Below are 7 elemental crystals with their elastic constant C44, volume per atom and transverse speed of sound. All values are calculated: vdW-DF-cx, run in VASP.

| crystal | C44 (GPa) | volume per atom (Å³) | transverse speed of sound (km/s) |
|---|---|---|---|
| Co (fcc) | 159.91 | 10.430 | 3.46 |
| Ir (fcc) | 280.27 | 14.216 | 3.26 |
| Ge (diamond) | 52.55 | 23.605 | 2.90 |
| Pd (fcc) | 74.94 | 14.619 | 2.07 |
| Se (P3_121) | 40.28 | 24.240 | 1.95 |
| Sn (diamond) | 26.68 | 35.284 | 1.93 |
| Pt (fcc) | 75.49 | 15.171 | 1.73 |

The elastic constant C44 is highest for Ir, with 280.27 GPa, and lowest for Sn, with 26.68 GPa. A higher elastic constant C44 tends to go with a smaller volume per atom, though not in every case. Compare Ir and Co. The elastic constant C44 of Ir is higher (280.27 GPa against 159.91 GPa), but its volume per atom, 14.216 Å³, is larger than that of Co, 10.430 Å³.